Listed here are 11 vanadium-doped crystals together with their density of states near the Fermi level and change in volume per atom, each value having been calculated at the PBEsol level in Quantum ESPRESSO 7.5.

<table>
<tr><th>crystal</th><th>crystal structure</th><th>defect</th><th>DOS within 0.4 eV of the Fermi level (states/eV per atom)</th><th>change in volume (%)</th></tr>
<tr><td>AlMoB</td><td>Cmcm</td><td>V-doped, cell of 30 atoms</td><td>0.23</td><td>-0.6</td></tr>
<tr><td>Ti2CN</td><td>R-3m</td><td>V-doped, cell of 28 atoms</td><td>0.33</td><td>-0.8</td></tr>
<tr><td>TiNbAl6</td><td>Cmmm</td><td>V-doped, cell of 32 atoms</td><td>0.34</td><td>-1.0</td></tr>
<tr><td>ZrTi2CN2</td><td>I4/mmm</td><td>V-doped, cell of 30 atoms</td><td>0.38</td><td>-0.4</td></tr>
<tr><td>RhIrO4</td><td>Cmmm</td><td>V-doped, cell of 24 atoms</td><td>0.48</td><td>-0.6</td></tr>
<tr><td>HfTiC</td><td>Cmmm</td><td>V-doped, cell of 24 atoms</td><td>0.59</td><td>-1.1</td></tr>
<tr><td>TiMoCN</td><td>P3m1</td><td>V-doped, cell of 36 atoms</td><td>0.65</td><td>-0.4</td></tr>
<tr><td>AlRu</td><td>CsCl type</td><td>V-doped, cell of 32 atoms</td><td>0.68</td><td>-0.1</td></tr>
<tr><td>Zr3O</td><td>P6_322</td><td>V-doped, cell of 24 atoms</td><td>0.72</td><td>-2.0</td></tr>
<tr><td>TaNbCr4</td><td>F-43m</td><td>V-doped, cell of 24 atoms</td><td>1.00</td><td>-1.2</td></tr>
<tr><td>Ru</td><td>fcc</td><td>V-doped, cell of 27 atoms</td><td>1.08</td><td>-0.1</td></tr>
</table>

No clear relation between the density of states near the Fermi level and the change in volume per atom appears in this table.